Calculated volume per atom, formation energy and density of crystals of space group R3m

The table below lists the volume per atom, formation energy and density I have calculated so far for 8 crystals of space group R3m, using PBEsol in VASP 6.6.1.

```
crystal,volume per atom (Å³),formation energy (eV/atom),density (g/cm³)
Al3Ga4N7,10.986,-0.9919,4.944
SnPbAs2,29.573,0.1446,6.678
MgHgSbBr,34.776,-0.3271,5.092
Si3Ge3Sn4,26.357,0.1250,4.895
Mg2Zn3O5,11.870,-1.9651,4.543
Cd4HgSe5,28.404,-0.4858,6.110
In5SbAs2P2,28.288,-0.1432,5.328
Cs2WBr3Cl3,31.034,-1.3191,4.731
```

I see a general tendency for a higher formation energy to go with a higher density. The trend fails for Si3Ge3Sn4 and Cd4HgSe5. Si3Ge3Sn4 leads in formation energy, 0.1250 eV/atom to −0.4858 eV/atom, and yet its density of 4.895 g/cm³ is lower than the 6.110 g/cm³ of Cd4HgSe5. I find the highest formation energy for SnPbAs2, at 0.1446 eV/atom, and the lowest formation energy for Mg2Zn3O5, at −1.9651 eV/atom.